Below are 6 crystals of space group Imm2 that contain indium. Their formation energy, band gap and lattice parameter a were calculated with PBE. The program was ABINIT 10.8.3. The mean atomic mass was not calculated. It is taken from the formula.

\begin{tabular}{lrrrr}
\hline
crystal & formation energy (eV/atom) & band gap (eV) & mean atomic mass (u) & a (Å) \\
\hline
SrAl2In2 & -0.22 & 0.0 & 74.24 & 4.632 \\
AlGaInSb3 & -0.14 & 0.0 & 96.13 & 4.496 \\
CaAl2In2 & -0.14 & 0.0 & 64.74 & 4.388 \\
AlGaInAs3 & -0.34 & 0.3 & 72.72 & 4.158 \\
Ga2InN3 & -0.24 & 0.6 & 49.38 & 3.321 \\
In2S3 & -0.53 & 0.8 & 65.16 & 4.005 \\
\hline
\end{tabular}

- The lattice parameter a ranges from 3.321 Å for Ga2InN3 to 4.632 Å for SrAl2In2.
- The band gap and the lattice parameter a tend to move in opposite directions. There may be exceptions.
- The tendency does not hold for In2S3 and Ga2InN3. The band gap of In2S3 is 0.8 eV, that of Ga2InN3 is 0.6 eV. The lattice parameter a of In2S3 is 4.005 Å, that of Ga2InN3 is 3.321 Å, so it is larger for In2S3.

Measured band gaps are usually larger than those calculated with PBE.